**Computed lattice parameter a and formation energy across crystals of space group Pm-3**

Below are 10 crystals of space group Pm-3 with their lattice parameter a and formation energy, as calculated using SevenNet 0.13.0 with SevenNet-l3i5. The mean atomic mass is not a calculated result. It follows directly from the formula.

| crystal | a (Å) | formation energy (eV/atom) | mean atomic mass (u) |
|---|---|---|---|
| NaLuPd6O8 | 5.8146 | -1.09 | 60.28 |
| Nb6HgSn | 5.3331 | -0.03 | 109.59 |
| Ta6HgSn | 5.3231 | 0.07 | 175.62 |
| Ta6SnSb | 5.3155 | -0.08 | 165.77 |
| V6AlSb | 4.8798 | -0.17 | 56.80 |
| V6FePd | 4.7311 | -0.15 | 58.49 |
| V6NiGe | 4.7234 | -0.24 | 54.62 |
| V6FeNi | 4.6607 | -0.20 | 52.52 |
| Mn6AlIn | 4.6434 | 0.06 | 58.93 |
| Mn6AlSi | 4.4940 | -0.31 | 48.09 |

As a general tendency, a higher mean atomic mass goes with a larger lattice parameter a in this table. Against the tendency, Ta6HgSn shows a higher mean atomic mass than NaLuPd6O8 (175.62 u vs. 60.28 u), while its lattice parameter a is smaller (5.3231 Å vs. 5.8146 Å). Comparing Mn6AlIn with V6AlSb gives another exception. The mean atomic mass is higher for Mn6AlIn (58.93 u, compared with 56.80 u for V6AlSb), yet the lattice parameter a of Mn6AlIn is smaller (4.6434 Å, compared with 4.8798 Å for V6AlSb).